For 15 crystals that contain lanthanum, we report the density, volume per atom and formation energy as obtained from calculations with MACE-MPA-0, run in MACE. The mean atomic mass in the table is not a result of the calculations but follows directly from the chemical formula.

| crystal | structure | density (g/cm³) | volume per atom (Å³) | mean atomic mass (u) | formation energy (eV/atom) |
|---|---|---|---|---|---|
| LaTi2AlO6 | Pmn2_1 | 5.290 | 11.2 | 35.76 | -3.01 |
| KNaLa2Ti4O12 | Imm2 | 4.950 | 12.1 | 36.17 | -3.20 |
| La4Si3O12 | R-3m | 6.557 | 11.1 | 43.78 | -3.20 |
| NaLaTi2S6 | Amm2 | 3.438 | 21.7 | 45.00 | -1.38 |
| LaScO3 | cubic perovskite | 5.700 | 13.5 | 46.37 | -3.49 |
| LaScO3 | P2/m | 5.369 | 14.3 | 46.37 | -3.52 |
| LaScAlBiO6 | P4/n | 6.992 | 12.3 | 51.58 | -2.92 |
| LaNiBN | P4/nmm | 7.000 | 13.2 | 55.60 | -1.00 |
| SrLa3Si8 | C222 | 4.641 | 21.7 | 60.75 | -0.59 |
| LaTaO4 | P2/c | 7.548 | 14.1 | 63.98 | -3.43 |
| LaZn5 | P6/mmm | 7.036 | 18.3 | 77.63 | -0.31 |
| La2NiP2Se | P-6m2 | 4.264 | 31.0 | 79.57 | -0.82 |
| La2MgCu2 | P4/mbm | 5.804 | 24.6 | 85.84 | -0.20 |
| La2In | P6_3/mmc | 6.695 | 32.5 | 130.88 | -0.38 |
| LaAuBiSb | Pmm2 | 10.011 | 27.6 | 166.66 | -0.72 |

The volume per atom ranges from 11.1 Å³ for La4Si3O12 up to 32.5 Å³ for La2In. The mean atomic masses and volumes per atom in the table broadly rise together, so that a crystal with a higher mean atomic mass usually also has a larger volume per atom. An example that runs the other way is LaNiBN, whose mean atomic mass of 55.60 u is higher than the 45.00 u of NaLaTi2S6, while its volume per atom, 13.2 Å³, is smaller than the 21.7 Å³ found for NaLaTi2S6. Splitting the table into the 7 crystals that contain oxygen and all others gives mean volumes per atom of 12.7 Å³ and 23.8 Å³, respectively.

The calculations say nothing about whether each of these crystals can be made, and a number of them exist only on paper.